Calculated minimum optical phonon frequency and Debye temperature of crystals that contain selenium

For 7 crystals that contain selenium, the minimum optical phonon frequency and Debye temperature were calculated with SevenNet-l3i5 using SevenNet. The results are given in the table below.

| crystal | structure | min. optical phonon at Γ (cm⁻¹) | elastic Debye temperature (K) |
|---|---|---|---|
| Zn2Hg2Se3S | Pm | 20.83 | 180.6 |
| Hg6Se5S | R3 | 21.34 | 135.4 |
| MgCd5Se3S3 | P3m1 | 23.51 | 202.8 |
| Mn2Cd2Te3Se | P3m1 | 26.46 | 144.8 |
| ZnAg2GeSe2S2 | Fmm2 | 39.49 | 198.5 |
| Zn5Te4Se | I-4m2 | 42.00 | 211.3 |
| Hf2Sn2SeS7 | Cm | 46.17 | 224.6 |

Among these crystals, the minimum optical phonon frequency reached its maximum of 46.17 cm⁻¹ for Hf2Sn2SeS7 and its minimum of 20.83 cm⁻¹ for Zn2Hg2Se3S. On the whole, the Debye temperature and the minimum optical phonon frequency rose together: crystals whose Debye temperature was higher mostly also had a higher minimum optical phonon frequency. For Zn2Hg2Se3S and Hg6Se5S, the relation was reversed: Zn2Hg2Se3S had the higher Debye temperature (180.6 K, compared with 135.4 K), yet its minimum optical phonon frequency (20.83 cm⁻¹) was lower than that of Hg6Se5S (21.34 cm⁻¹).